# Maximum gap near the Fermi level and maximum shift of a host atom for point defects in crystals that contain zinc

For 14 point defects in crystals that contain zinc I ran LDA calculations in VASP. The table shows the resulting maximum gap near the Fermi level and maximum shift of a host atom.

```
crystal,crystal structure,defect,max. gap near the Fermi level (eV),max. shift of a host atom (Å)
MgZn2CdO4,P3m1,"H interstitial, cell of 33 atoms",0.50,0.43
Mg2ZnO3,P-3m1,"O vacancy (site 3 of 4), cell of 47 atoms",1.08,0.01
LiZnP,half-Heusler,"Li-on-Zn antisite, cell of 24 atoms",1.13,0.04
ZnCd3S4,P3m1,"Cd vacancy (site 2 of 3), −2.4% biaxial strain in the (0001) plane, cell of 31 atoms",1.15,0.26
ZnSiP2,I-42d,"Zn vacancy, cell of 31 atoms",1.16,0.16
MgZnCd4Se6,Pm,"Se vacancy (site 2 of 6), cell of 23 atoms",1.31,0.71
MgZn2O3,Cm,"Zn vacancy (site 2 of 4), cell of 23 atoms",1.69,0.17
ZnS,zinc blende,"H interstitial, cell of 33 atoms",1.75,0.58
Mg2Zn3CdS6,P3m1,"Mg-on-Zn antisite (site 1 of 3), cell of 36 atoms",1.78,0.10
ZnO,wurtzite,"O vacancy, cell of 35 atoms",1.79,0.26
ScZnGaO4,R3m,"O vacancy (next to 1 Ga and 3 Sc), cell of 27 atoms",2.02,0.94
MgZn2S3,P3m1,"Zn vacancy (site 1 of 2), +1% biaxial strain in the (0001) plane, cell of 23 atoms",2.25,0.17
Zn2BeS3,P3m1,"Zn vacancy (site 1 of 2), cell of 23 atoms",2.78,0.16
ScZnAlO4,Imma,"Zn-on-Sc antisite, cell of 28 atoms",3.04,0.03
```

I get the largest maximum shift of a host atom for the O vacancy in ScZnGaO4, 0.94 Å, and the smallest maximum shift of a host atom for the O vacancy in Mg2ZnO3, 0.01 Å. For these entries the maximum shift of a host atom and the maximum gap near the Fermi level look unrelated, at least without a clear trend one way or the other.